**Volume per atom, density of states near the Fermi level and density across a set of crystals of space group Pm**

For this report, 7 crystals of space group Pm were studied. Their volume per atom, density of states near the Fermi level and density, as calculated with rVV10 in VASP, are shown in the table.

| crystal | volume per atom (Å³) | DOS within 0.2 eV of the Fermi level (states/eV per atom) | density (g/cm³) |
|---|---|---|---|
| Ni3PtSi3Ge | 13.82 | 0.356 | 7.93 |
| Ni3PtSi4 | 13.34 | 0.325 | 7.52 |
| ZrPtSb2Br2 | 27.38 | 0.428 | 6.97 |
| HfTiTe6 | 29.57 | 0.339 | 6.96 |
| Ti2PdPtSi4 | 16.04 | 0.412 | 6.59 |
| HfTiSe6 | 23.22 | 0.219 | 6.26 |
| Ti3WSi4 | 14.76 | 0.585 | 6.19 |

Knowing the density of states near the Fermi level of a crystal here does not say much about its density. Among these crystals, the density of states near the Fermi level is highest for Ti3WSi4 (0.585 states/eV per atom) and lowest for HfTiSe6 (0.219 states/eV per atom).